# Calculated band gaps of crystals of space group P6_3mc

We calculate the band gaps of 11 crystals of space group P6_3mc with HSE06@PBE, using GPAW, and collect the results in the table below. Before these calculations, another method, PBEsol, relaxed the structures. The mean atomic mass is not a result of the calculations. It follows directly from the formula.

| crystal | mean atomic mass (u) | band gap (eV) |
|---|---|---|
| Al2BN3 | 17.80 | 5.635 |
| MgZn4O5 | 36.58 | 2.888 |
| GaInN2 | 53.14 | 1.271 |
| SiSn6O8 | 57.89 | 2.393 |
| CdZnS2 | 60.48 | 2.428 |
| CdS | 72.23 | 2.058 |
| KZnSb | 75.41 | 1.019 |
| AlGa2Sb3 | 88.62 | 0.878 |
| MgZn3Te4 | 91.36 | 2.305 |
| CdHgS2 | 94.28 | 1.121 |
| Cd3Te2Se | 111.90 | 1.056 |

As the mean atomic mass rises, the band gap tends to fall. CdZnS2 and GaInN2 go against the tendency. The mean atomic mass of CdZnS2 is higher (60.48 u, compared with 53.14 u), and still its band gap is larger: 2.428 eV compared with 1.271 eV. The band gap ranges from 0.878 eV for AlGa2Sb3 up to 5.635 eV for Al2BN3.